The table below lists the band gap and effective electron mass of 11 crystals that contain zinc, all calculated with PBEsol in VASP.

| crystal | band gap (eV) | electron mass (mₑ) |
|---|---|---|
| Mg3ZnC4N8 (R-3m) | 2.39 | 0.64 |
| MgZnO2 (I-42d) | 1.93 | 0.27 |
| CaTi2ZnO6 (P4/mmm) | 0.90 | 0.39 |
| Zn2Ge2N3Cl3 (R3) | 1.29 | 0.22 |
| MgZn3Si2Sn2O12 (R3) | 2.56 | 0.27 |
| ZnCd4Se5 (I-4m2) | 0.55 | 0.06 |
| Na4Mg3ZnAs4 (I-42m) | 0.82 | 0.09 |
| ZnSe2O5 (C2/c) | 3.00 | 0.79 |
| MgZn3Cd2O6 (R3) | 0.61 | 0.13 |
| ZnAl4CdO8 (Amm2) | 2.90 | 0.31 |
| Li4MgZnSiGeO8 (Pm) | 3.75 | 0.44 |

As a rule of thumb for this table, the band gap is larger in crystals whose effective electron mass is larger. Not every pair fits. CaTi2ZnO6 has an effective electron mass of 0.39 mₑ and MgZn3Si2Sn2O12 one of 0.27 mₑ, so the effective electron mass of CaTi2ZnO6 is larger, but the band gap of CaTi2ZnO6 is smaller: 0.90 eV, compared with 2.56 eV for MgZn3Si2Sn2O12. Of the crystals in the table, ZnSe2O5 has the largest effective electron mass, at 0.79 mₑ, and ZnCd4Se5 has the smallest effective electron mass, at 0.06 mₑ.

Band gaps calculated with PBEsol are usually smaller than measured ones.